This entry records the formation energy and Fermi velocity of 10 crystals of space group P4mm. The values came from PBE calculations run in Quantum ESPRESSO. The mean atomic mass was added from the formula and did not come from the calculations.

```
crystal   formation energy (eV/atom)  mean Fermi velocity (×10⁵ m/s)  mean atomic mass (u)
CoPdSiGe                       -0.26                            3.55                    67
ZnFeNiSn                        0.09                            2.91                    75
MnFe2Ni                         0.08                            2.69                    56
CoPdSi2                        -0.40                            3.68                    55
ZnCrInFe                        0.29                            2.75                    72
ZnCrGaFe                        0.10                            2.64                    61
ZnCrTlFe                        0.49                            2.36                    94
AlCoIrW                        -0.42                            4.42                   115
ZnCrAlFe                        0.04                            2.39                    50
FeNiPtMo                       -0.12                            3.17                   101
```

The highest Fermi velocity in the table was found for AlCoIrW, at 4.42 ×10⁵ m/s. The lowest Fermi velocity was that of ZnCrTlFe, at 2.36 ×10⁵ m/s. Crystals with a higher Fermi velocity mostly had a lower formation energy. ZnCrInFe and ZnCrAlFe were one exception. Although ZnCrInFe had the higher Fermi velocity (2.75 ×10⁵ m/s, against 2.39 ×10⁵ m/s for ZnCrAlFe), its formation energy of 0.29 eV/atom was higher than the 0.04 eV/atom of ZnCrAlFe. The mean Fermi velocity was 2.70 ×10⁵ m/s among the 7 crystals that contain iron and 3.88 ×10⁵ m/s among the rest.